**Volume per atom, shear modulus and band gap of crystals of three elements**

Each row of the table is one of 9 crystals of three elements, and the columns give the volume per atom, shear modulus and band gap. These values were obtained by calculation with r2SCAN in VASP.

```json
[
  {"crystal": "Hg2TeS", "structure": "I-42d", "volume per atom (Å³)": 30.527, "shear modulus (GPa)": 14.1, "band gap (eV)": 0.00},
  {"crystal": "Rb2WI6", "structure": "Fm-3m", "volume per atom (Å³)": 40.896, "shear modulus (GPa)": 5.8, "band gap (eV)": 0.00},
  {"crystal": "GaBP2", "structure": "R3m", "volume per atom (Å³)": 15.816, "shear modulus (GPa)": 84.8, "band gap (eV)": 0.72},
  {"crystal": "Cs2HfI6", "structure": "Fm-3m", "volume per atom (Å³)": 45.601, "shear modulus (GPa)": 5.7, "band gap (eV)": 2.50},
  {"crystal": "Al4GaCo5", "structure": "P4/mmm", "volume per atom (Å³)": 11.282, "shear modulus (GPa)": 130.1, "band gap (eV)": 0.00},
  {"crystal": "MgVO3", "structure": "Cmcm", "volume per atom (Å³)": 13.860, "shear modulus (GPa)": 36.3, "band gap (eV)": 1.76},
  {"crystal": "CaCdF4", "structure": "P4/mmm", "volume per atom (Å³)": 13.334, "shear modulus (GPa)": 39.2, "band gap (eV)": 4.91},
  {"crystal": "CdHg4Te5", "structure": "Imm2", "volume per atom (Å³)": 35.526, "shear modulus (GPa)": 13.7, "band gap (eV)": 0.00},
  {"crystal": "Al3GaH12", "structure": "R-3m", "volume per atom (Å³)": 11.545, "shear modulus (GPa)": 34.0, "band gap (eV)": 2.64}
]
```

Sort the rows by volume per atom and the shear modulus mostly drops as you go, so a larger volume per atom usually means a lower shear modulus. GaBP2 and Al3GaH12 run against this tendency. GaBP2 has the larger volume per atom of the two (15.816 Å³ and 11.545 Å³), while its shear modulus is higher (84.8 GPa and 34.0 GPa).